This brief covers 15 crystals of three elements. Their densities of states near the Fermi level, as listed in the table, were calculated with rSCAN in VASP. The geometries were not optimised in these runs but taken from relaxations performed with r2SCAN. The mean atomic mass is not a calculated result but follows directly from the chemical formula.

| crystal | structure | mean atomic mass (u) | DOS within 0.2 eV of the Fermi level (states/eV per atom) |
|---|---|---|---|
| SrPd2O6 | P-31m | 44 | 1.1 |
| ScGaGe | P6_3/mmc | 62 | 0.5 |
| LaAl2Ge2 | P-3m1 | 68 | 0.3 |
| Ta2NbSi6 | C222 | 69 | 0.3 |
| Si5Sn2Pb | Cmm2 | 73 | 0.0 |
| Si3Ge2Sn5 | R3m | 82 | 0.1 |
| Hf2MoN3 | P-3m1 | 82 | 0.4 |
| PdPtSi2 | Pmn2_1 | 89 | 0.3 |
| ScAgSn | P-62m | 91 | 0.2 |
| LiLa2Rh2 | P4/mbm | 98 | 0.7 |
| In3Sb2N | P3m1 | 100 | 0.2 |
| ZrRuSb | P31m | 105 | 0.4 |
| Ta4Nb2N3 | Cm | 106 | 0.3 |
| Nb3Al2W3 | Pmm2 | 111 | 0.9 |
| La2CdRh2 | P4/mbm | 119 | 0.6 |

Within this set, the density of states near the Fermi level shows no consistent dependence on the mean atomic mass. Averaged over the 3 crystals that contain tin, the density of states near the Fermi level is 0.1 states/eV per atom. For the remaining crystals the mean is 0.5 states/eV per atom. The highest density of states near the Fermi level in the table belongs to SrPd2O6 (1.1 states/eV per atom). The lowest belongs to Si5Sn2Pb (0.0 states/eV per atom).